For 12 crystals that contain silicon, the minimum optical phonon frequency, minimum direct gap and maximum zone-centre phonon frequency without LO shift are given in the following table. The values were obtained from calculations with PBEsol in GPAW 26.7.0. The mean atomic mass is not calculated in the same way as the other columns. It is obtained from the formula alone.

```
crystal                min. optical phonon at Γ (cm⁻¹)  minimum direct gap (eV)  mean atomic mass (u)  max. phonon at Γ, no LO shift (cm⁻¹)
TiNiSi (half-Heusler)                            306.4                    1.289                 44.88                                 345.0
Si2GeC3 (I-4m2)                                  234.7                    2.024                 27.47                                 858.2
Si5PbC6 (P31m)                                   156.3                    2.454                 34.97                                 875.2
SiPbC2 (R3m)                                     138.0                    0.852                 64.83                                 808.6
Ca2Si (Pnma)                                      94.3                    0.149                 36.08                                 263.6
Si2P2S (Cmc2_1)                                   90.0                    1.326                 30.04                                 511.6
SiSnC2 (P6_3mc)                                   81.2                    2.373                 42.70                                 884.9
SiGe2 (I4_1/amd)                                  80.5                    0.461                 57.78                                 400.5
SiGe5 (Imm2)                                      75.5                    0.461                 65.21                                 388.3
BeCdSi2As4 (I-4)                                  70.8                    1.153                 59.66                                 480.9
Cs2SiF6 (Fm-3m)                                   62.7                    7.212                 45.32                                 711.7
HfSi3O8 (Cmmm)                                    55.7                    3.278                 32.56                                 912.5
```

A larger minimum direct gap mostly goes with a higher maximum zone-centre phonon frequency without LO shift in this table, but not in every case. The trend does not hold everywhere. Compared with SiSnC2, Cs2SiF6 has a larger minimum direct gap (7.212 eV against 2.373 eV), but its maximum zone-centre phonon frequency without LO shift is lower (711.7 cm⁻¹ against 884.9 cm⁻¹).

A second case of this kind is given by TiNiSi and SiPbC2. The minimum direct gap is 1.289 eV for TiNiSi and 0.852 eV for SiPbC2, so it is larger for TiNiSi. The maximum zone-centre phonon frequency without LO shift, however, is 345.0 cm⁻¹ for TiNiSi and 808.6 cm⁻¹ for SiPbC2, which means that it is lower for TiNiSi. The minimum direct gap ranges from 0.149 eV for Ca2Si to 7.212 eV for Cs2SiF6.